**Point defects in crystals that contain silicon, maximum gap near the Fermi level and change in volume per atom**

For each of 6 point defects in crystals that contain silicon, the table gives maximum gap near the Fermi level and change in volume per atom. These are GFN1-xTB results obtained with tblite 0.8.0.

| crystal | crystal structure | defect | max. gap near the Fermi level (eV) | change in volume (%) |
|---|---|---|---|---|
| Si7SnC8 | Pm | 12.5% N | 1.63 | -0.70 |
| SiC | Imm2 | 25% N, −3% biaxial strain in the (110) plane | 1.35 | 0.06 |
| Si | R-3m | Ge-doped, +1% biaxial strain in the (111) plane, cell of 32 atoms | 0.30 | 0.20 |
| Si4SnC5 | P3m1 | Sb-doped, cell of 70 atoms | 1.33 | 0.71 |
| SiGe | Pm | 8.33% Sb | 0.28 | 0.74 |
| Si5SnC6 | Cm | P-doped, cell of 24 atoms | 1.81 | 4.77 |

Sorting by change in volume per atom gives no clear pattern in maximum gap near the Fermi level. Of the crystals listed, P-doped Si5SnC6 has the largest change in volume per atom and Si7SnC8 with 12.5% N the smallest.